The work function and density of states near the Fermi level of 18 films with (100) faces follow. They were calculated with SIESTA, using PW91. Structures: relaxed first with PBEsol, a separate method.

```
crystal           crystal structure    film  work function (eV)  DOS within 0.2 eV of the Fermi level (states/eV per atom)
V2Ga5(100)                   P4/mbm   8.9 Å                 4.1                                                       0.82
PdPt4(100)                     C2/m   4.0 Å                 5.6                                                       1.88
FeNi3(100)                   I4/mmm   7.0 Å                 4.5                                                       1.10
Pd2SiGe(100)                   P2_1  14.8 Å                 4.5                                                       0.35
InNi2Bi(100)                 Pmn2_1   4.0 Å                 3.9                                                       0.82
WSO(100)                       Cmmm   6.9 Å                 5.1                                                       0.78
NiCu2Sn(100)                   Pmmn   6.4 Å                 4.5                                                       0.54
CoPtSi2(100)                 Pmn2_1   5.1 Å                 4.7                                                       0.51
Sc3CoC4(100)                   Immm   3.4 Å                 2.0                                                       0.84
CaGa(100)                      Cmcm   7.9 Å                 2.2                                                       0.56
CuAu3Sn4(100)                  C2/m  16.2 Å                 4.2                                                       0.43
PtIrSiGe(100)                Pmn2_1   5.4 Å                 4.7                                                       0.41
WMoO4(100)                     Cmmm   3.5 Å                 5.7                                                       0.84
Al5CoNi2Rh2(100)               C2/m  11.7 Å                 4.1                                                       0.47
ZrHfSi2(100)                 Pmn2_1   3.8 Å                 3.7                                                       0.59
Nb2AsP(100)                    Imm2  10.1 Å                 4.3                                                       0.61
Ta2CN(100)                     Imm2   7.4 Å                 3.9                                                       0.56
CoNi2Si6(100)                  Immm   7.6 Å                 4.8                                                       0.26
```

Of all entries, PdPt4(100) has the highest density of states near the Fermi level: 1.88 states/eV per atom. At the other end is CoNi2Si6(100), with 0.26 states/eV per atom. There is no clear link between the density of states near the Fermi level and the work function in these data.